Listed below are the volume per atom and maximum atomic spin moment of 10 crystals that contain caesium. All values were calculated with PBE using the unnamed code.

| crystal | volume per atom (Å³) | max. spin moment of an atom (μB) |
|---|---|---|
| Cs2MnS2 (Ibam) | 34.0 | 4.07 |
| Cs3CeF6 (Fm-3m) | 27.4 | 0.92 |
| Cs4CrPtF12 (R-3m) | 21.8 | 1.61 |
| Cs2TlMoF6 (Fm-3m) | 21.9 | 1.69 |
| CsLiCoF4 (P4/mmm) | 17.0 | 2.43 |
| Cs4PtRuF12 (P-3m1) | 20.3 | 1.15 |
| Cs2LiMoF6 (Fm-3m) | 17.0 | 1.72 |
| CsVAs2Te7 (C2) | 42.9 | 1.76 |
| Cs4PtIrF12 (P-3m1) | 20.4 | 0.49 |
| Cs2HgMoF6 (Fm-3m) | 25.2 | 1.08 |

For these crystals, the volume per atom shows no clear dependence on the maximum atomic spin moment.